**Results for crystals that contain caesium: band gaps**

This table gives calculated values of the band gaps for 10 crystals that contain caesium. The calculations used mBJ and were carried out in VASP. The calculations rest on crystal structures obtained beforehand by relaxation with PBEsol. Of the quantities listed, the mean atomic mass alone is taken from the formula and not from the calculations.

```
crystal      structure  band gap (eV)  mean atomic mass (u)
Cs2PtC2          P-3m1          1.385                  97.0
Cs2InAgCl6       Fm-3m          2.271                  70.1
Cs2O              R-3m          2.886                  93.9
CsNaSe          P4/nmm          3.371                  78.3
CsCdAs3O6           R3          4.077                  51.5
Cs2NaBiF6       P4/mmm          4.510                  61.2
Cs2LiIrC6N6      Fm-3m          6.098                  38.8
Cs2SnF6          P-3m1          7.856                  55.4
Cs3NaF4          Pm-3m          8.117                  62.2
CsHSO4          P2_1/c          8.780                  32.9
```

- Of all the entries, CsHSO4 shows the largest band gap (8.780 eV), while Cs2PtC2 shows the smallest band gap (1.385 eV).
- Crystals with a larger band gap generally have a lower mean atomic mass, although the relation is not strict.
- One deviation concerns Cs3NaF4 and CsCdAs3O6. The band gap is larger for Cs3NaF4, at 8.117 eV against 4.077 eV, but the mean atomic mass of Cs3NaF4, 62.2 u, is higher than that of CsCdAs3O6, 51.5 u.
- On average, the band gap is 6.828 eV for the 3 crystals that contain fluorine and 4.124 eV for the others.